**Point defects in crystals that contain aluminium: calculated change in volume per atom, distance to the site's neighbours and density of states near the Fermi level**

The table below lists the change in volume per atom, distance to the site's neighbours and density of states near the Fermi level of 11 point defects in crystals that contain aluminium, calculated with PBEsol in Quantum ESPRESSO.

| crystal | crystal structure | defect | change in volume (%) | mean distance to neighbours (Å) | DOS within 0.4 eV of the Fermi level (states/eV per atom) |
|---|---|---|---|---|---|
| Ti2AlN | P6_3/mmc | 25% Ga | -0.42 | 2.86 | 0.43 |
| Zr3Hf2Al | R32 | Ta-doped, cell of 24 atoms | -0.98 | 3.08 | 0.90 |
| Al2Ga4As3N3 | P3m1 | In-doped, cell of 36 atoms | 1.20 | 2.28 | 0.10 |
| Hf3Nb2Al3 | P6_3/mcm | 25% Sc | 1.60 | 2.79 | 0.83 |
| Al2Ga2AsN3 | Pm | 16.7% C | -0.06 | 1.99 | 0.04 |
| AlCu | P4/mmm | Ag-doped, +1.5% biaxial strain in the (001) plane, cell of 32 atoms | 2.00 | 2.80 | 0.31 |
| AlNi | CsCl type | 25% Ga | 0.31 | 2.48 | 0.46 |
| Sc2Al | P6_3/mmc | Si-doped, cell of 36 atoms | -0.93 | 3.01 | 1.13 |
| AlIr2Si2 | P-3m1 | 8.33% Cu | 0.26 | 2.59 | 0.18 |
| AlPtMo6 | Pm-3 | In-doped, cell of 32 atoms | 0.99 | 2.81 | 0.66 |
| Hf2Al4C5 | R-3m | 20% N | -1.53 | 2.30 | 0.13 |

The density of states near the Fermi level and the distance to the site's neighbours tend to rise together: where the density of states near the Fermi level is higher, the distance to the site's neighbours is mostly larger too. The comparison of Hf3Nb2Al3 with 25% Sc with Ti2AlN with 25% Ga departs from the trend: the density of states near the Fermi level is 0.83 states/eV per atom for Hf3Nb2Al3 with 25% Sc and 0.43 states/eV per atom for Ti2AlN with 25% Ga, but the distance to the site's neighbours is 2.79 Å and 2.86 Å, so Hf3Nb2Al3 with 25% Sc has the smaller value. The trend also fails for AlNi with 25% Ga relative to Ag-doped AlCu. Although the density of states near the Fermi level of AlNi with 25% Ga, at 0.46 states/eV per atom, is higher than the 0.31 states/eV per atom of Ag-doped AlCu, the distance to the site's neighbours of AlNi with 25% Ga is smaller, with 2.48 Å compared with 2.80 Å. Of all entries, Si-doped Sc2Al shows the highest density of states near the Fermi level and Al2Ga2AsN3 with 16.7% C the lowest, with values of 1.13 states/eV per atom and 0.04 states/eV per atom. Averaged over the 3 crystals that contain nitrogen, the density of states near the Fermi level is 0.19 states/eV per atom. For the remaining crystals the mean is 0.57 states/eV per atom.